# Computed maximum atomic spin moment and density of states near the Fermi level for point defects in crystals that contain molybdenum

The table lists the maximum atomic spin moment and density of states near the Fermi level of 6 point defects in crystals that contain molybdenum. All values were calculated with r2SCAN in the unnamed code. These calculations start from structures relaxed with rVV10.

\begin{tabular}{lrrrr}
\hline
crystal & crystal structure & defect & max. spin moment of an atom (μB) & DOS within 0.4 eV of the Fermi level (states/eV per atom) \\
\hline
VMoTe3S & P3m1 & I-doped, cell of 24 atoms & 1.475 & 0.273 \\
TiMoTe4 & P-6m2 & 25\% V & 1.623 & 0.312 \\
NbVMo2S8 & P-6m2 & Nb-on-Mo antisite, cell of 36 atoms & 0.981 & 0.354 \\
NbMoSe4 & Pmma & 25\% Fe & 2.611 & 0.388 \\
NbMoTe4 & P-6m2 & Fe-doped, cell of 24 atoms & 2.761 & 0.524 \\
ZrMo3Te8 & Pm & Fe-doped, cell of 24 atoms & 2.669 & 0.568 \\
\hline
\end{tabular}

Crystals with a larger maximum atomic spin moment mostly have a higher density of states near the Fermi level as well. The tendency does not hold for I-doped VMoTe3S and the Nb-on-Mo antisite in NbVMo2S8. The maximum atomic spin moment of I-doped VMoTe3S is 1.475 μB, that of the Nb-on-Mo antisite in NbVMo2S8 is 0.981 μB. The density of states near the Fermi level of I-doped VMoTe3S is 0.273 states/eV per atom, that of the Nb-on-Mo antisite in NbVMo2S8 is 0.354 states/eV per atom, so it is lower for I-doped VMoTe3S. Fe-doped NbMoTe4 has the largest maximum atomic spin moment, with 2.761 μB. The Nb-on-Mo antisite in NbVMo2S8 has the smallest, with 0.981 μB.